Here we collect the mean nearest-neighbour distance and layer spacing of 7 sheets that contain selenium. The values come from calculations with PET-OMat-S+D3(BJ), run in UPET 0.3.1.

```
crystal	form	mean nearest-neighbour distance (Å)	layer spacing (Å)
GaSe	4 layers	2.46	7.97
MoSe2	5 layers	2.53	6.35
Al2TeSe	4 layers	2.55	8.27
Sc2CdSe4	parallel, Se over Sc	2.55	12.78
WTeSe	turned 180°, Te over W	2.61	6.66
Zr2HfSe6	2 layers	2.67	6.07
Bi2Se3	turned 180°, Se over Bi	2.90	9.62
```

Knowing the layer spacing of a crystal here says little about its mean nearest-neighbour distance. Of all crystals here, Bi2Se3 has the largest mean nearest-neighbour distance, with 2.90 Å. At the other end is GaSe, with 2.46 Å.